Lattice parameter a, density and lattice parameter b of crystals of space group Pnnm that contain antimony

Using SIESTA 5.4.2 with LDA, lattice parameter a, density and lattice parameter b were calculated for 7 crystals of space group Pnnm that contain antimony. The table gives the results.

```
crystal,a (Å),density (g/cm³),b (Å)
WSb2,6.42,10.55,6.97
MoSb2,6.25,8.20,6.90
CrSb2,5.99,7.74,6.73
OsSb2,5.96,11.26,6.69
RuSb2,5.97,9.05,6.67
FeSb2,5.77,8.59,6.42
NiSb2,5.14,8.21,6.25
```

Broadly, where the lattice parameter a is larger, the lattice parameter b is larger too. Not every pair fits. RuSb2 has 5.97 Å for the lattice parameter a and OsSb2 has 5.96 Å, but the lattice parameter b of RuSb2 (6.67 Å) is smaller than that of OsSb2 (6.69 Å).

In CrSb2 5.99 Å, MoSb2 6.25 Å, WSb2 6.42 Å, only one element changes, moving down its group, and each step raises the lattice parameter a. Of all entries, WSb2 has the largest lattice parameter a (6.42 Å) and NiSb2 the smallest (5.14 Å).